The values in this table come from PET-MAD-S 1.6 calculations in UPET and cover the mean nearest-neighbour distance and surface energy of 8 films with (11-20) faces.

| crystal | crystal structure | film | mean nearest-neighbour distance (Å) | surface energy (J/m²) |
|---|---|---|---|---|
| Nb2C(11-20) | CdI2 type | 4.7 Å | 2.099 | 3.2 |
| TiTaAlC(11-20) | P6_3mc | 6.1 Å | 2.227 | 2.8 |
| HfTiC2(11-20) | R-3m | 7.8 Å | 2.146 | 3.9 |
| AgAu(11-20) | R-3m | 8.6 Å | 2.827 | 1.1 |
| PtTe(11-20) | R-3m | 5.9 Å | 2.590 | 1.0 |
| CdPbS2(11-20) | R-3m | 6.0 Å | 2.598 | 0.6 |
| AlInAsP(11-20) | R3m | 6.2 Å | 2.427 | 0.7 |
| TaNbC(11-20) | P3m1 | 6.3 Å | 2.110 | 3.6 |

The surface energy ranges from 0.6 J/m² for CdPbS2(11-20) to 3.9 J/m² for HfTiC2(11-20). The table shows a tendency for the mean nearest-neighbour distance to decrease as the surface energy increases. HfTiC2(11-20) departs from this tendency: its surface energy is higher than that of Nb2C(11-20) (3.9 J/m² against 3.2 J/m²), yet its mean nearest-neighbour distance is larger (2.146 Å against 2.099 Å).